# Computed defect formation energy and density of states near the Fermi level of point defects in crystals that contain carbon

The table lists the defect formation energy and density of states near the Fermi level of 12 point defects in crystals that contain carbon. I calculated all values with PBE in Quantum ESPRESSO 7.5.

```
crystal,crystal structure,defect,defect formation energy (eV),DOS within 0.4 eV of the Fermi level (states/eV per atom)
ZrHfC2,R-3m,"Zr vacancy, cell of 27 atoms",9.036,0.30
Zr4C3N,Pm-3m,"Zr vacancy (next to 6 C), cell of 31 atoms",8.182,0.27
ZrHfCN,R3m,"Hf vacancy, cell of 27 atoms",5.334,0.17
TaNbC2,R-3m,"Nb vacancy, cell of 31 atoms",4.571,0.32
Ti4Mo4C5,Cm,"C vacancy (site 1 of 4), cell of 25 atoms",1.981,0.62
HfTiCN,P4/mmm,"C-on-N antisite, +0.5% biaxial strain in the (001) plane, cell of 32 atoms",1.660,0.26
Hf2InC,P6_3/mmc,"Hf-on-In antisite, cell of 32 atoms",1.543,0.41
Si5Ge2C3,Cm,"Si-on-C antisite (site 1 of 3), cell of 30 atoms",1.384,0.13
TaSiC2,P3m1,"Si-on-Ta antisite (site 2 of 2), cell of 32 atoms",0.626,0.30
Si2GeC,R3m,"Ge-on-Si antisite (4-fold site), +0.5% biaxial strain in the (0001) plane, cell of 28 atoms",0.580,0.20
TaC,zinc blende,"F interstitial, cell of 33 atoms",-1.309,0.36
HfTi3CN3,R3m,"N-on-C antisite, cell of 32 atoms",-1.584,0.37
```

Knowing the density of states near the Fermi level of a crystal in this set says little about its defect formation energy. The highest defect formation energy in the table belongs to the Zr vacancy in ZrHfC2 (9.036 eV), the lowest to the N-on-C antisite in HfTi3CN3 (-1.584 eV). I split the table into the 3 crystals that contain zirconium and the others. The mean defect formation energy is 7.517 eV in the first group and 1.050 eV in the second. Defect energies are for atoms exchanged with the pure elements, and the defects are neutral.